### Density of states near the Fermi level and substitution energy of aluminium-doped crystals

I calculated the density of states near the Fermi level and substitution energy of 9 aluminium-doped crystals with LDA. The program used was VASP. The results are collected in the table.

```
crystal     crystal structure                      defect  DOS within 0.4 eV of the Fermi level (states/eV per atom)  substitution energy (eV)
In                     I4/mmm  Al-doped, cell of 27 atoms                                                        0.4                      0.42
GeFe2O4                spinel  Al-doped, cell of 28 atoms                                                        0.5                     -3.62
Ca3Rh4Sn13              Pm-3n  Al-doped, cell of 40 atoms                                                        0.4                      0.37
AgAu2Sn                 P-6m2  Al-doped, cell of 32 atoms                                                        0.4                     -0.33
LaNiBN                 P4/nmm  Al-doped, cell of 32 atoms                                                        0.4                      0.89
MgB2                   P6/mmm  Al-doped, cell of 24 atoms                                                        0.2                      2.72
SiGe2C                    R3m  Al-doped, cell of 28 atoms                                                        0.2                      0.42
Si6Ge5C                    Cm  Al-doped, cell of 36 atoms                                                        0.1                      0.30
ZnBe4Pd                 F-43m  Al-doped, cell of 24 atoms                                                        0.1                     -0.55
```

In this table, the substitution energy and the density of states near the Fermi level are not clearly related. The mean substitution energy differs between two groups. It is -0.97 eV for the 3 crystals that contain germanium. It is 0.59 eV for the others.

We consider only neutral defects. Each energy assumes that atoms are exchanged with the pure elements.